The table below lists the mean nearest-neighbour distance, density and formation energy of 7 crystals that contain cadmium, all calculated with rVV10 in the unnamed code.

| crystal | mean nearest-neighbour distance (Å) | density (g/cm³) | formation energy (eV/atom) |
|---|---|---|---|
| ZnCdO2 (P4mm) | 2.1311 | 6.2 | -0.97 |
| CdCu2SiO4 (P4mm) | 2.0303 | 6.0 | -0.82 |
| CdS (P3_221) | 2.5552 | 5.3 | -0.65 |
| CdS (Cmcm) | 2.7115 | 5.3 | -0.52 |
| Cd2SeS (Amm2) | 2.7179 | 5.7 | -0.44 |
| Cd2TeSe (P4mm) | 2.7986 | 6.3 | -0.36 |
| MgCd3Sn2Se6 (P4mm) | 2.7942 | 5.2 | -0.32 |

At the upper end of the mean nearest-neighbour distance range is Cd2TeSe, with 2.7986 Å. At the lower end is CdCu2SiO4, with 2.0303 Å. Looking at mean nearest-neighbour distance and formation energy side by side, most crystals with a larger mean nearest-neighbour distance also show a higher formation energy. One exception is ZnCdO2. Its mean nearest-neighbour distance is larger than that of CdCu2SiO4 (2.1311 Å against 2.0303 Å), yet its formation energy is lower (-0.97 eV/atom against -0.82 eV/atom).